Crystals that contain sulfur and their maximum atomic spin moment and band gap on the k-point mesh

For 8 crystals that contain sulfur, we calculated the maximum atomic spin moment and band gap on the k-point mesh with r2SCAN, running VASP. Here is what came out. Before these calculations, we relaxed all structures with PBE+U. Zero stands for any gap under 0.1 eV.

\begin{tabular}{lrrr}
\hline
crystal & structure & max. spin moment of an atom (μB) & gap on the k-point mesh (eV) \\
\hline
Co2SO6 & P4\_2/mnm & 2.90 & 0.62 \\
CdNi2S2O10 & Fddd & 1.65 & 1.28 \\
MnS2O6 & P2\_1/c & 4.46 & 1.34 \\
RbNiSO4 & P2\_1 & 0.99 & 1.34 \\
KMnSO4 & Pnma & 4.66 & 1.76 \\
NiS2O5 & C2/c & 1.72 & 2.42 \\
CrTlS2O8 & P321 & 2.81 & 2.42 \\
NiSO4 & Cmcm & 1.73 & 2.76 \\
\hline
\end{tabular}

NiSO4 comes out on top for band gap on the k-point mesh with 2.76 eV, while Co2SO6 sits at the bottom with 0.62 eV. As far as this table goes, the maximum atomic spin moment and the band gap on the k-point mesh look unrelated.

Not every crystal in this list is known to be makeable, and calculations like these cannot tell us. Some exist only on paper.